The table below lists the Poisson's ratio and elastic constant C44 of 12 crystals of four elements. All values were calculated with r2SCAN+D3(BJ) in VASP 6.6.1.

| crystal | structure | Poisson's ratio | C44 (GPa) |
|---|---|---|---|
| AlGaIn2P4 | P3m1 | 0.2804 | 34.0 |
| AlGaInSb3 | P3m1 | 0.2776 | 25.4 |
| AlGaIn2Sb4 | P3m1 | 0.2753 | 21.2 |
| Al3GaSb2P2 | P-4m2 | 0.2645 | 50.2 |
| AlGaInAs3 | P3m1 | 0.2645 | 34.8 |
| In4TeSeS2 | P3m1 | 0.2538 | 10.0 |
| Al4TeSeS2 | P3m1 | 0.2435 | 8.4 |
| AlSiPS | P3m1 | 0.2431 | 7.7 |
| Ga4TeSeS2 | P3m1 | 0.2427 | 9.2 |
| AlSnPS | P3m1 | 0.2419 | 10.9 |
| Al4TeSe2S | P3m1 | 0.2403 | 8.5 |
| AlGePS | P3m1 | 0.2379 | 9.4 |

When the crystals are compared, those with a higher Poisson's ratio usually also show a higher elastic constant C44, though there may be exceptions. AlSiPS departs from this tendency: its Poisson's ratio is higher than that of AlGePS (0.2431 against 0.2379), yet its elastic constant C44 is lower (7.7 GPa against 9.4 GPa).

Likewise, Al4TeSeS2 does not follow the pattern when it is compared with AlSnPS. With 0.2435 for Al4TeSeS2 and 0.2419 for AlSnPS, Al4TeSeS2 has the higher Poisson's ratio, but its elastic constant C44 is lower (8.4 GPa against 10.9 GPa). The series AlSiPS 0.2431, AlGePS 0.2379, AlSnPS 0.2419 changes only one element, which moves down a group of the periodic table. The Poisson's ratio does not change in a single direction along it.

The calculations describe the crystals as they would be, but they do not show whether all of them can be made. Some exist only on paper.